**Computed Young's modulus and elastic constant C44 of crystals of space group F-43m that contain silver**

The table lists the Young's modulus and elastic constant C44 of 9 crystals of space group F-43m that contain silver, calculated with PET-OMAD-S in UPET.

| crystal | Young's modulus (GPa) | C44 (GPa) |
|---|---|---|
| TiAlAgIr | 120 | 79.15 |
| Li2AgGe | 74 | 57.56 |
| LiAgPtSn | 51 | 55.02 |
| Li2AgSn | 58 | 45.91 |
| LiMgAgSn | 37 | 41.82 |
| NbAlAgRu | 48 | 41.81 |
| Li2InAg | 50 | 36.40 |
| Li2AgPb | 42 | 35.70 |
| CaLiAlAg | 31 | 15.88 |

CaLiAlAg shows the lowest Young's modulus, 31 GPa, and TiAlAgIr the highest, 120 GPa. Crystals with a higher Young's modulus mostly have a higher elastic constant C44 as well. Li2InAg and LiMgAgSn go against this tendency: Li2InAg has the higher Young's modulus (50 GPa against 37 GPa), yet its elastic constant C44 is lower (36.40 GPa against 41.82 GPa). Li2AgGe 74 GPa, Li2AgSn 58 GPa, Li2AgPb 42 GPa: each step moves one element down its group, and each step lowers the Young's modulus.